Each row of the table is one of 9 crystals with the hcp structure, and the columns give the Fermi velocity and density of states near the Fermi level. These values were obtained by calculation with r2SCAN in VASP 6.6.1. The geometry of each crystal comes from an earlier relaxation with PBEsol, a separate method.

```
crystal  mean Fermi velocity (×10⁵ m/s)  DOS within 0.2 eV of the Fermi level (states/eV per atom)
Tb                                1.417                                                      2.373
Pd                                2.413                                                      2.169
Ce                                3.095                                                      2.114
Y                                 2.853                                                      1.809
Ti                                3.258                                                      0.865
Co                                3.728                                                      0.759
Ru                                7.285                                                      0.736
Hf                                4.664                                                      0.646
Ag                               13.703                                                      0.273
```

Scanning the Fermi velocity column, you will find the largest value for Ag, at 13.703 ×10⁵ m/s, and the smallest for Tb, at 1.417 ×10⁵ m/s. As a rough rule, crystals with a higher Fermi velocity tend to have a lower density of states near the Fermi level. Ce and Y run against this tendency. Ce has the higher Fermi velocity of the two (3.095 ×10⁵ m/s and 2.853 ×10⁵ m/s), while its density of states near the Fermi level is higher (2.114 states/eV per atom and 1.809 states/eV per atom).